Calculated ionisation energy, electron affinity and band gap for films with (110) faces

The following data cover 9 films with (110) faces. For each, the table gives the ionisation energy, electron affinity and band gap, calculated with optB88-vdW in CP2K 2026.2. Before these calculations, the structures had been relaxed with another method, PBE.

```
crystal	crystal structure	film	ionisation energy (eV)	electron affinity (eV)	band gap (eV)
In2Ge2O7(110)	C2/m	10.6 Å	7.729	6.3	1.5
GaAs(110)	zinc blende	4.1 Å	5.341	3.9	1.4
GeSn(110)	zinc blende	4.4 Å, H-capped	5.143	3.7	1.4
NaS2(110)	I-42d	10.3 Å	5.398	3.6	1.8
ScN(110)	rock salt	9.6 Å	3.740	3.2	0.5
Li3Sb(110)	Fm-3m	13.9 Å	4.071	2.9	1.1
SiC(110)	zinc blende	6.2 Å, H-capped	5.422	2.7	2.7
K3GaP2(110)	C2/c	14.6 Å	3.554	2.6	1.0
BaSrO2(110)	P4/mmm	5.4 Å	3.156	1.6	1.6
```

Broadly, the electron affinity follows the ionisation energy: a higher ionisation energy mostly goes with a larger electron affinity. One exception is SiC(110). Its ionisation energy is higher than that of GeSn(110) (5.422 eV against 5.143 eV), yet its electron affinity is smaller (2.7 eV against 3.7 eV). The highest ionisation energy in the table belongs to In2Ge2O7(110) (7.729 eV). The lowest ionisation energy belongs to BaSrO2(110) (3.156 eV).